### Calculated Poisson's ratio, maximum zone-centre phonon frequency without LO shift, mean nearest-neighbour distance and Young's modulus for crystals that contain zirconium

The table below gives the Poisson's ratio, maximum zone-centre phonon frequency without LO shift, mean nearest-neighbour distance and Young's modulus of 14 crystals that contain zirconium, calculated with PET-OMAD-S in UPET 0.3.1.

```
crystal                Poisson's ratio  max. phonon at Γ, no LO shift (cm⁻¹)  mean nearest-neighbour distance (Å)  Young's modulus (GPa)
ZrCd3 (I4/mmm)                    0.34                                   171                                3.004                     80
Zr3Sn (Pm-3n)                     0.35                                   204                                2.862                     88
ZrPdSn (half-Heusler)             0.32                                   193                                2.730                    134
ZrWSi2Ge2 (Amm2)                  0.25                                   315                                2.719                    235
ZrNi (Cmcm)                       0.37                                   218                                2.617                    106
ZrMoSi4 (Cmme)                    0.28                                   359                                2.614                    206
ZrSiS (P4/nmm)                    0.23                                   358                                2.586                    208
Zr2TiMoSi8 (Amm2)                 0.25                                   449                                2.522                    211
ZrB (rock salt)                   0.25                                   451                                2.433                    203
Zr4SiC (Imma)                     0.32                                   546                                2.349                     86
Zr3Ta2C5 (R-3m)                   0.23                                   670                                2.263                    399
Zr2Hf3C2N3 (Cm)                   0.23                                   626                                2.259                    388
ZrHf4N5 (R-3m)                    0.25                                   568                                2.242                    383
ZrW2MoN4 (P3m1)                   0.23                                   930                                2.169                    524
```

In most cases, a crystal whose Young's modulus is higher has a lower Poisson's ratio. Compare ZrHf4N5 with ZrSiS: the Young's modulus is 383 GPa for ZrHf4N5 and 208 GPa for ZrSiS, so ZrHf4N5 has the higher Young's modulus. Its Poisson's ratio, however, is higher, 0.25 against 0.23. Taking only the 3 crystals that contain nitrogen, the Young's modulus averages 432 GPa. The remaining crystals average 178 GPa.